# Table of formation energy, elastic constant C13 and elastic constant C11 for crystals that contain indium

For 20 crystals that contain indium, we calculated the formation energy, elastic constant C13 and elastic constant C11 with MACE-MPA-0+D3(BJ), using MACE 0.3.16. The results are collected in the table below. We include the mean atomic mass for reference. It is obtained from the formula, not computed.

| crystal | structure | formation energy (eV/atom) | C13 (GPa) | mean atomic mass (u) | C11 (GPa) |
|---|---|---|---|---|---|
| Al2GaIn4P7 | R3m | -0.294 | 49 | 57 | 136.0 |
| LiInO2 | R-3m | -1.941 | 44 | 38 | 230.8 |
| Al2GaInO6 | P-6m2 | -2.212 | 84 | 33 | 260.3 |
| Al2Ga2InSb5 | R3m | -0.077 | 31 | 92 | 90.7 |
| CuInS2 | R-3m | -0.423 | 46 | 61 | 78.6 |
| GaInTeSe | P-6m2 | -0.384 | 14 | 98 | 55.0 |
| Ga4In3Sb4As3 | R3m | -0.125 | 31 | 95 | 87.8 |
| In5As3P2 | R3m | -0.176 | 40 | 86 | 102.1 |
| InAlSb2 | P-4m2 | -0.060 | 44 | 96 | 85.5 |
| YSc3InN5 | R3m | -1.581 | 96 | 41 | 379.1 |
| Ga3In5Se8 | P3m1 | -0.521 | 11 | 88 | 73.6 |
| ScInN2 | R3m | -0.880 | 84 | 47 | 209.1 |
| Y2Sc2InN5 | I4mm | -1.501 | 100 | 45 | 372.1 |
| GaIn3As2P2 | P-4m2 | -0.211 | 56 | 78 | 106.3 |
| InN | wurtzite | -0.049 | 77 | 64 | 196.4 |
| InSb | wurtzite | -0.044 | 25 | 118 | 68.6 |
| In2CuAgS4 | P-4m2 | -0.511 | 57 | 66 | 100.6 |
| InCuO2 | R-3m | -1.270 | 87 | 53 | 151.4 |
| Lu2GaInO6 | R3 | -2.894 | 108 | 63 | 285.0 |
| RbInH4 | I-4m2 | -0.102 | 8 | 34 | 15.8 |

Lu2GaInO6 has the highest elastic constant C13 in the table, at 108 GPa, and RbInH4 has the lowest elastic constant C13, at 8 GPa. The elastic constant C11 and the elastic constant C13 largely go together in this set: a higher elastic constant C11 usually comes with a higher elastic constant C13. One exception is given by LiInO2 and In2CuAgS4: the elastic constant C11 is higher for LiInO2 (230.8 GPa) than for In2CuAgS4 (100.6 GPa), while the elastic constant C13 is lower for LiInO2 (44 GPa) than for In2CuAgS4 (57 GPa).

These results say nothing about whether every crystal here can be made. Some are known only from calculations.